## Maximum shift of a host atom and maximum gap near the Fermi level of point defects in crystals that contain nitrogen

Here are calculated maximum shift of a host atom and maximum gap near the Fermi level for 8 point defects in crystals that contain nitrogen. The calculations were done with PBEsol in Quantum ESPRESSO.

| crystal | crystal structure | defect | max. shift of a host atom (Å) | max. gap near the Fermi level (eV) |
|---|---|---|---|---|
| Li3N | P6/mmm | N vacancy, cell of 31 atoms | 1.05 | 0.30 |
| Ga2InN3 | P3m1 | In interstitial, cell of 37 atoms | 1.40 | 0.53 |
| AlGaIn4N6 | P3m1 | Ga interstitial, cell of 37 atoms | 1.26 | 0.54 |
| InAlN2 | P3m1 | N vacancy (site 5 of 6), cell of 35 atoms | 0.35 | 0.57 |
| Sc3InN4 | P4/mmm | Sc vacancy (site 2 of 2), cell of 31 atoms | 0.15 | 0.77 |
| ScAlN2 | P3m1 | Al interstitial, cell of 37 atoms | 0.47 | 1.44 |
| NaLi3H8N4 | I-4 | H vacancy (site 2 of 2), cell of 31 atoms | 0.29 | 1.65 |
| Si3Ge3N8 | R-3m | Ge-on-Si antisite (6-fold site), cell of 28 atoms | 0.07 | 1.69 |

As a rule, the larger the maximum shift of a host atom, the smaller the maximum gap near the Fermi level, although the trend is not strict. One case against the trend: for the In interstitial in Ga2InN3 the maximum shift of a host atom is 1.40 Å and the maximum gap near the Fermi level is 0.53 eV, for the N vacancy in Li3N the maximum shift of a host atom is 1.05 Å and the maximum gap near the Fermi level is 0.30 eV. The larger maximum shift of a host atom here comes with the larger maximum gap near the Fermi level. Of all entries, the In interstitial in Ga2InN3 has the largest maximum shift of a host atom, at 1.40 Å, and the Ge-on-Si antisite in Si3Ge3N8 has the smallest, at 0.07 Å.